Below are 8 crystals that contain caesium. For each, the mean nearest-neighbour distance, density and band gap were calculated with PBEsol, using SIESTA 5.4.2.

| crystal | mean nearest-neighbour distance (Å) | density (g/cm³) | band gap (eV) |
|---|---|---|---|
| CsAu (CsCl type) | 3.5773 | 7.771 | 0.8 |
| Cs2InAgCl6 (Fm-3m) | 2.7866 | 4.110 | 0.8 |
| CsNbCl3 (P6_3/mmc) | 2.7303 | 4.213 | 0.0 |
| Cs2NaYF6 (Fm-3m) | 2.3843 | 4.503 | 7.1 |
| Cs2InAgF6 (Fm-3m) | 2.3514 | 5.468 | 1.8 |
| CsZnF3 (cubic perovskite) | 2.2770 | 5.699 | 4.1 |
| Cs2ZrF6 (P-3m1) | 2.2508 | 4.602 | 6.9 |
| CsAlF4 (P4/mmm) | 2.0103 | 4.403 | 7.0 |

An inverse trend is visible. Crystals with a larger band gap mostly show a smaller mean nearest-neighbour distance. Compare Cs2NaYF6 and CsZnF3. The band gap of Cs2NaYF6 is larger, at 7.1 eV against 4.1 eV. Yet its mean nearest-neighbour distance is larger: 2.3843 Å against 2.2770 Å.